Calculated bulk modulus, mean nearest-neighbour distance and shear modulus of crystals of space group Cm

For 12 crystals of space group Cm, the bulk modulus, mean nearest-neighbour distance and shear modulus were calculated in UPET 0.3.1 with PET-MAD-S 1.6. The results are tabulated here.

| crystal | bulk modulus (GPa) | mean nearest-neighbour distance (Å) | shear modulus (GPa) |
|---|---|---|---|
| Zn3Cd4HgSe8 | 52 | 2.528 | 19.13 |
| Be3Cd4Te6Se | 45 | 2.532 | 20.89 |
| Mg10Al3Tl | 46 | 2.873 | 23.88 |
| In4AsP3 | 63 | 2.567 | 28.96 |
| Al2In3As2P3 | 66 | 2.442 | 33.99 |
| Mg2Zn2HF7 | 92 | 1.905 | 42.78 |
| SiGe | 78 | 2.383 | 47.68 |
| Ti5WC3 | 169 | 2.092 | 67.14 |
| Al2GaAsN2 | 142 | 2.007 | 79.28 |
| HfTi2VSi8 | 135 | 2.477 | 99.00 |
| NaLiSi4N6 | 174 | 1.793 | 121.87 |
| Si5PbC6 | 194 | 1.909 | 145.80 |

For Mg10Al3Tl the mean nearest-neighbour distance is 2.873 Å, the largest mean nearest-neighbour distance listed. For NaLiSi4N6 it is 1.793 Å, the smallest mean nearest-neighbour distance listed. In most cases, the bulk modulus is lower where the mean nearest-neighbour distance is larger. Ti5WC3 has a larger mean nearest-neighbour distance than Mg2Zn2HF7 (2.092 Å against 1.905 Å). Its bulk modulus is nevertheless higher: 169 GPa against 92 GPa. Mg2Zn2HF7 and Si5PbC6 have nearly the same mean nearest-neighbour distance (1.905 Å and 1.909 Å) but clearly different bulk modulus (92 GPa and 194 GPa).